For 8 crystals of space group P6_3/mmc that contain oxygen, the band gaps were calculated with LDA, using FLEUR. The results are given in the following table. The atomic positions and cell shapes were taken from an earlier relaxation with PBEsol. The column for the mean atomic mass was determined by the formula of each compound, not by the calculations.

```
crystal  band gap (eV)  mean atomic mass (u)
AgBiO2             0.6                    87
GaCuO2             1.0                    41
ScInO3             2.3                    42
CuScO2             2.3                    35
YAuO2              2.6                    79
YAgO2              2.6                    57
YCuO2              2.7                    46
LaAgO2             3.0                    70
```

- Ordering the crystals by mean atomic mass did not bring their band gap into any evident pattern.
- Averaged over the 3 crystals that contain yttrium, the band gap was 2.6 eV, compared with 1.8 eV for the remaining crystals.
- Of the crystals in the table, LaAgO2 had the largest band gap, at 3.0 eV, and AgBiO2 the smallest, at 0.6 eV.